For 13 crystals of space group I4_1md, the elastic constant C44 and Debye temperature were calculated with SevenNet-l3i5, using SevenNet, and are collected in the table that follows.

| crystal | C44 (GPa) | elastic Debye temperature (K) |
|---|---|---|
| LaIrGe | 13.9 | 166 |
| HfNbO4 | 56.5 | 441 |
| InIrO4 | 64.1 | 370 |
| TaAs | 72.5 | 315 |
| TiMoN | 73.5 | 512 |
| NbAs | 73.7 | 386 |
| GaIrO4 | 91.7 | 471 |
| NbP | 100.1 | 521 |
| HfGeO4 | 106.8 | 522 |
| NbN | 109.5 | 625 |
| SiCO4 | 112.9 | 778 |
| AlIrO4 | 119.0 | 567 |
| TiSiO4 | 139.9 | 848 |

The Debye temperature is highest for TiSiO4, which reaches 848 K, and lowest for LaIrGe, which has 166 K. A general tendency may be observed here: the higher the elastic constant C44, the higher, as a rule, the Debye temperature. The tendency does not hold in every case. Compare TaAs and HfNbO4: the former has the higher elastic constant C44 (72.5 GPa against 56.5 GPa), but its Debye temperature is lower (315 K against 441 K).